## Young's modulus, c-axis Drude plasma energy, c-axis product of resistivity and mean free path and elastic constant C44 of selected crystals of space group P4/mmm that contain copper

Below, 8 crystals of space group P4/mmm that contain copper with their Young's modulus, c-axis Drude plasma energy, c-axis product of resistivity and mean free path and elastic constant C44, each value calculated at the PBEsol level in the unnamed code.

```
crystal   Young's modulus (GPa)  c-axis Drude plasma energy (eV)  c-axis product of resistivity and mean free path (×10⁻¹⁶ Ω m²)  C44 (GPa)
La2CuPd                    40.2                            4.782                                                            10.8         13
CaCuO2                    182.1                            0.613                                                           851.2         39
Zn2CdCu                    69.2                            7.849                                                            11.8         40
Ti2CuRh                   112.5                            3.164                                                            11.8         60
In2CuRh                    76.9                            6.344                                                             8.9         61
Zn2CuAg                    93.8                            8.618                                                             8.9         78
Al3Cu2Ru                  216.9                            4.354                                                            21.9        109
TaCo2Cu                   306.4                            2.587                                                            39.2        154
```

Of all entries, TaCo2Cu has the highest Young's modulus, at 306.4 GPa. La2CuPd has the lowest, at 40.2 GPa. There is a positive tendency between c-axis product of resistivity and mean free path and Young's modulus. Where the c-axis product of resistivity and mean free path is larger, the Young's modulus is mostly higher too. The tendency breaks for Zn2CdCu and Zn2CuAg. Although the c-axis product of resistivity and mean free path of Zn2CdCu (11.8 ×10⁻¹⁶ Ω m²) is larger than that of Zn2CuAg (8.9 ×10⁻¹⁶ Ω m²), the Young's modulus of Zn2CdCu (69.2 GPa) is lower than that of Zn2CuAg (93.8 GPa).